## Calculated density of states near the Fermi level and volume per atom of crystals of space group Cm

In this example we look at 11 crystals of space group Cm. For each of them the table gives the density of states near the Fermi level and volume per atom, all calculated with rev-vdW-DF2 using CP2K.

| crystal | DOS within 0.2 eV of the Fermi level (states/eV per atom) | volume per atom (Å³) |
|---|---|---|
| NbW2Si5Sn | 0.294 | 15.21 |
| NbW2CN2 | 0.311 | 10.46 |
| NbVW2Si5 | 0.324 | 14.18 |
| TaWS4 | 0.399 | 18.41 |
| Zr2VWN4 | 0.419 | 10.97 |
| NbPdW2Si5 | 0.433 | 14.48 |
| ReMoSe2S2 | 0.444 | 19.11 |
| NbWSe4 | 0.532 | 21.54 |
| TaNbMo3 | 0.541 | 16.42 |
| NbWTe4 | 0.570 | 26.90 |
| TaNbSe2S2 | 0.705 | 21.01 |

- There is a clear trend between the volume per atom and the density of states near the Fermi level. On the whole, the crystals with a larger volume per atom also show a higher density of states near the Fermi level.
- The comparison of NbW2Si5Sn with Zr2VWN4 goes against the trend. Although NbW2Si5Sn has the larger volume per atom of the two, 15.21 Å³ rather than 10.97 Å³, its density of states near the Fermi level is lower: 0.294 states/eV per atom against 0.419 states/eV per atom.
- If we sort the table by volume per atom, NbWTe4 comes out on top with 26.90 Å³, and NbW2CN2 sits at the bottom with 10.46 Å³.
- If we separate the crystals that contain selenium from the others, we find a mean volume per atom of 20.55 Å³ for these 3 and 15.88 Å³ for the remaining ones.